## Calculated minimum direct gap, ionisation energy and electron affinity of films that contain antimony

Listed below are 7 films that contain antimony with their minimum direct gap, ionisation energy and electron affinity. All values were calculated with HSE06, using VASP. Geometries come from an earlier relaxation with PBE.

```
crystal            crystal structure    film  minimum direct gap (eV)  ionisation energy (eV)  electron affinity (eV)
Sb2Te2Se(010)                     Pm  14.7 Å                    0.790                   5.202                   4.471
In3SbP2(010)                    Imm2  13.1 Å                    1.014                   4.970                   3.957
Ga2InSbAs2(11-20)               P3m1  10.7 Å                    1.306                   5.192                   3.886
InSb(110)                zinc blende   7.0 Å                    1.344                   4.972                   4.108
AlIn2Sb3(100)                  I-4m2   9.2 Å                    1.408                   5.032                   3.625
GaAlSb2(11-20)                   R3m   8.8 Å                    1.625                   5.086                   3.771
In2SbAs(11-20)                  P3m1   4.5 Å                    2.192                   5.537                   3.345
```

Broadly, as the minimum direct gap rises here, the electron affinity falls. InSb(110) and In3SbP2(010) are an exception. The minimum direct gap of InSb(110), 1.344 eV, exceeds that of In3SbP2(010), 1.014 eV, yet the electron affinity of InSb(110) is larger: 4.108 eV against 3.957 eV. Sb2Te2Se(010) has the largest electron affinity in the table, at 4.471 eV, and In2SbAs(11-20) the smallest, at 3.345 eV.